**Results for nitrogen vacancies: maximum shift of a host atom, outward shift of the neighbours and defect formation energy**

Here you will find 14 nitrogen vacancies together with their maximum shift of a host atom, outward shift of the neighbours and defect formation energy. Every value comes from a PET-OMat-S calculation run in UPET 0.3.1.

```
crystal     crystal structure                                                               defect  max. shift of a host atom (Å)  mean outward shift of neighbours (Å)  defect formation energy (eV)
Sc5GaN6                  C2/m                            N vacancy (site 2 of 2), cell of 35 atoms                           0.34                                   0.0                           3.0
Al3InN4                    Pm                            N vacancy (site 3 of 4), cell of 31 atoms                           0.31                                   0.0                           3.2
Sc2AlIn2N5               C2/m                  N vacancy (next to 2 In and 4 Sc), cell of 29 atoms                           0.19                                   0.0                           2.2
Si2GeSn3N8                 Pm                            N vacancy (site 3 of 8), cell of 27 atoms                           0.15                                   0.2                           1.6
Zr2HfTiN4                Pmm2                            N vacancy (site 3 of 4), cell of 31 atoms                           0.11                                   0.1                           3.2
Sn3N4                    P31c                            N vacancy (site 3 of 4), cell of 27 atoms                           0.11                                  -0.1                           0.9
Sc3AlInN5                 R3m                            N vacancy (site 5 of 5), cell of 29 atoms                           0.10                                   0.1                           3.7
NaSi2N3                Cmc2_1                            N vacancy (3-fold site), cell of 35 atoms                           0.08                                   0.0                           4.8
Sc3AlN4                  P2/m                            N vacancy (site 5 of 6), cell of 31 atoms                           0.06                                   0.1                           3.9
NbMoN2                  P-6m2                                          N vacancy, cell of 35 atoms                           0.06                                   0.0                           1.8
ZrHf5N6                 P-62m                                          N vacancy, cell of 35 atoms                           0.05                                   0.0                           3.4
TaN                   WC type  N vacancy, −1% biaxial strain in the (0001) plane, cell of 35 atoms                           0.02                                   0.0                           1.4
Al5GaN6                  P3m1                            N vacancy (site 1 of 6), cell of 47 atoms                           0.02                                   0.0                           4.4
Ga4InN5                   I-4                           N vacancy (next to 4 Ga), cell of 29 atoms                           0.01                                   0.0                           2.7
```

For these crystals, defect formation energy and maximum shift of a host atom vary largely independently of each other. At the upper end of the maximum shift of a host atom range is the N vacancy in Sc5GaN6, with 0.34 Å. At the lower end is the N vacancy in Ga4InN5, with 0.01 Å.